## Computed maximum zone-centre phonon frequency without LO shift, Fermi velocity and minimum optical phonon frequency for crystals that contain sulfur

Using PBEsol as implemented in SIESTA 5.4.2, we computed the maximum zone-centre phonon frequency without LO shift, Fermi velocity and minimum optical phonon frequency of 9 crystals that contain sulfur. The table below summarizes these values. The mean atomic mass in the table is not a calculated result, but follows directly from the chemical formula.

\begin{tabular}{lrrrrr}
\hline
crystal & structure & mean atomic mass (u) & max. phonon at Γ, no LO shift (cm⁻¹) & mean Fermi velocity (×10⁵ m/s) & min. optical phonon at Γ (cm⁻¹) \\
\hline
TiS & WC type & 40 & 383.4 & 2.2 & 338.0 \\
CoS & NiAs type & 45 & 336.2 & 3.1 & 110.3 \\
GaCuS2 & P4/mmm & 49 & 324.3 & 7.1 & 52.8 \\
SrCuSO & Pmmm & 50 & 443.8 & 5.0 & -96.3 \\
GaInS2 & P4/mmm & 62 & 255.2 & 8.0 & 68.2 \\
NbS & NiAs type & 62 & 396.6 & 5.2 & 156.6 \\
InCuSeS & P3m1 & 72 & 280.4 & 2.6 & 35.8 \\
CuPbSO & Pmmm & 80 & 410.6 & 5.0 & -148.0 \\
InCuTeS & R3m & 85 & 269.1 & 3.4 & 33.1 \\
\hline
\end{tabular}

The Fermi velocity ranges from 2.2 ×10⁵ m/s for TiS up to 8.0 ×10⁵ m/s for GaInS2. Sorting the crystals by Fermi velocity brings no visible order to their mean atomic mass. Imaginary phonon frequencies appear in the table as negative values. Where they occur, the structure cannot be regarded as stable in this form. The calculations do not establish that every crystal listed here can be made, and a few of them exist only on paper.